The formation energy, net spin moment per atom and volume per atom of crystals of four elements

For 6 crystals of four elements, the formation energy, net spin moment per atom and volume per atom were calculated with r2SCAN using the unnamed code, and the results are given in the following table.

| crystal | structure | formation energy (eV/atom) | net moment per atom (μB) | volume per atom (Å³) |
|---|---|---|---|---|
| Hf2TiNbO8 | C2/m | −3.37 | 0.083 | 11.98 |
| Cu2GeSnO6 | R3 | −1.27 | 0.200 | 10.28 |
| Ca2TiRuO6 | I4/m | −2.73 | 0.200 | 11.30 |
| La2TiNiO6 | Fm-3m | −3.14 | 0.200 | 11.88 |
| Ga4Co6GeSn3 | C2 | −0.02 | 0.232 | 14.45 |
| TiNi4GeO8 | F-43m | −1.80 | 0.571 | 10.11 |

The table showed a tendency for the formation energy to be higher in crystals where the net spin moment per atom was larger. One exception was TiNi4GeO8, whose net spin moment per atom of 0.571 μB was larger than the 0.200 μB of Cu2GeSnO6, while its formation energy, −1.80 eV/atom, was lower than that of Cu2GeSnO6, −1.27 eV/atom. For the 3 crystals in the table that contain germanium, the formation energy averaged −1.03 eV/atom. The remaining crystals averaged −3.08 eV/atom. Of the crystals in the table, Ga4Co6GeSn3 had the highest formation energy, at −0.02 eV/atom, and Hf2TiNbO8 the lowest, at −3.37 eV/atom.